For a first look at crystals that contain zirconium, the table shows the bulk modulus, volume per atom and shear modulus of 11 of them, as calculated with SevenNet-l3i5 in SevenNet. These results don't tell us which crystals can be made in practice. Some of the crystals here exist only on paper.

| crystal | bulk modulus (GPa) | volume per atom (Å³) | shear modulus (GPa) |
|---|---|---|---|
| ZrHfSiN3 (P3m1) | 226.6 | 10.6 | 106.2 |
| ZrTi2Nb3N6 (P3m1) | 272.6 | 10.8 | 96.8 |
| Zr3Hf3Ti2O16 (C2) | 180.8 | 11.3 | 49.7 |
| ZrTiC2 (P4/nmm) | 216.9 | 11.7 | 159.5 |
| ZrMoCN (P3m1) | 288.0 | 11.9 | 72.9 |
| ZrWO4 (Pc) | 205.9 | 12.0 | 66.9 |
| ZrHf3C4 (Pm-3m) | 236.8 | 12.7 | 167.3 |
| ZrHf2NbO8 (C2/m) | 210.1 | 12.8 | 75.1 |
| Zr3Hf3O2 (C2) | 136.3 | 17.9 | 45.9 |
| Zr2TeN (Pmm2) | 125.6 | 18.7 | 29.4 |
| Zr2TeS3 (R-3m) | 37.6 | 25.8 | 17.3 |

As a general tendency, the shear modulus is higher where the bulk modulus is higher. The trend is not followed by ZrMoCN and ZrTiC2. The bulk modulus of ZrMoCN is higher (288.0 GPa, against 216.9 GPa for ZrTiC2), while the shear modulus of ZrMoCN, at 72.9 GPa, is lower than the 159.5 GPa of ZrTiC2. We can split the table into two groups: 3 crystals that contain carbon, with a mean shear modulus of 133.2 GPa, and the rest, with a mean of 60.9 GPa. Of all the crystals in the table, ZrHf3C4 has the highest shear modulus, 167.3 GPa, and Zr2TeS3 has the lowest, 17.3 GPa.